Tblite was used to calculate density, Debye temperature, volume per atom and bulk modulus at the GFN1-xTB level for 9 crystals that contain vanadium, and the table reports the values obtained.

```
crystal,structure,density (g/cm³),elastic Debye temperature (K),volume per atom (Å³),bulk modulus (GPa)
VGa3O7,R3m,4.728,336.7,11.880,106
Nb7V,I4/mmm,8.245,288.7,17.655,122
V4C3,Cmmm,5.864,583.0,9.701,173
V5CN4,I4/m,6.407,575.1,8.365,179
V3CN2,C2/m,6.329,622.2,8.433,189
Ti2VCN2,C2/m,5.937,705.3,8.704,236
TiVCN,P4/mmm,5.896,700.2,8.789,237
TiV2C3,Immm,5.795,741.5,8.873,239
TiVC2,Imma,5.629,751.2,9.058,247
```

In general, where the Debye temperature is higher, the bulk modulus is higher too. Compare VGa3O7 (Debye temperature 336.7 K, bulk modulus 106 GPa) with Nb7V (Debye temperature 288.7 K, bulk modulus 122 GPa). Here the crystal with the higher Debye temperature has the lower bulk modulus. Of the crystals in the table, 4 contain titanium. Their mean Debye temperature is 724.5 K, compared with 481.1 K for the others. The largest value of Debye temperature is found for TiVC2, the smallest for Nb7V. The two values are 751.2 K and 288.7 K.